**Table of calculated volumes per atom for crystals that contain barium**

The table below lists the volumes per atom of 12 crystals that contain barium, calculated at the LDA level with VASP 6.6.1. The mean atomic mass given in the table follows from the composition alone and does not depend on the calculations.

```
crystal      structure  volume per atom (Å³)  mean atomic mass (u)
Ba4Zr3SnO12      Im-3m                14.238                    57
Ba2Si2SnO8        P4bm                14.562                    44
BaPb3             R-3m                31.315                   190
BaHI            P4/nmm                26.361                    88
BaCaTi2O6         Amm2                11.784                    37
Ba2LuNbO6        Fm-3m                14.133                    64
BaMg14Ga          Amm2                23.192                    34
Ba2MgWO6         Fm-3m                12.784                    58
Ba2Cu3Cl2O4     I4/mmm                18.398                    55
Ba2FeI6          Fm-3m                32.424                   121
BaSrCuBrO2         R3m                22.930                    67
Ba2Si             Pnma                34.827                   101
```

The mean atomic mass and the volume per atom tend to increase together, so that crystals whose mean atomic mass is higher mostly show a larger volume per atom. This trend does not hold for every pair, however. Of Ba2LuNbO6 and BaMg14Ga, Ba2LuNbO6 has the higher mean atomic mass (64 u against 34 u), yet its volume per atom (14.133 Å³) is smaller than that of BaMg14Ga (23.192 Å³). Of all entries, Ba2Si shows the largest volume per atom, 34.827 Å³, and BaCaTi2O6 the smallest, 11.784 Å³.

It is usual for LDA to give slightly smaller volumes than measured, and therefore slightly higher densities.